Crystals of space group P2/m: calculated maximum atomic spin moment, volume per atom and formation energy

The maximum atomic spin moment, volume per atom and formation energy shown in the table for 14 crystals of space group P2/m are not measured but computed, using PBE as implemented in VASP. Mean atomic mass is included for comparison, but it comes from the formula and not from the calculations. It is worth remembering that PBE usually overestimates volumes slightly, so the resulting densities are slightly too low.

```
crystal	max. spin moment of an atom (μB)	mean atomic mass (u)	volume per atom (Å³)	formation energy (eV/atom)
Sc4FeCo3Rh4	2.4	68.68	15.20	-0.541
Sr2MnGa3As4	3.7	73.90	25.18	-0.534
Ti3Al2Cu	0.3	43.52	15.61	-0.291
Co3NiSb2As6	0.0	77.38	17.21	-0.217
Ti4In5Fe2	0.0	79.75	18.30	-0.214
CrFe2As6	2.0	68.14	15.92	-0.203
LuIn4Co	0.7	115.53	22.83	-0.095
In9Ni2Cu9	0.0	86.13	16.99	-0.040
V2FeNiSb8	1.8	99.21	22.20	-0.027
In6Co2CuAu3	0.9	121.77	20.83	-0.027
CrFe4Sb10	2.3	99.53	20.99	-0.002
FeNi2Cu	2.8	59.19	11.41	0.039
Ni3Pt	0.7	92.79	12.45	0.047
Zn4Fe2Hg	2.2	81.97	15.38	0.137
```

Comparing the mean atomic mass with the maximum atomic spin moment across the table, we find no consistent pattern connecting them. Averaged over the 4 crystals that contain indium, the maximum atomic spin moment comes to 0.4 μB. The remaining crystals give a mean of 1.8 μB.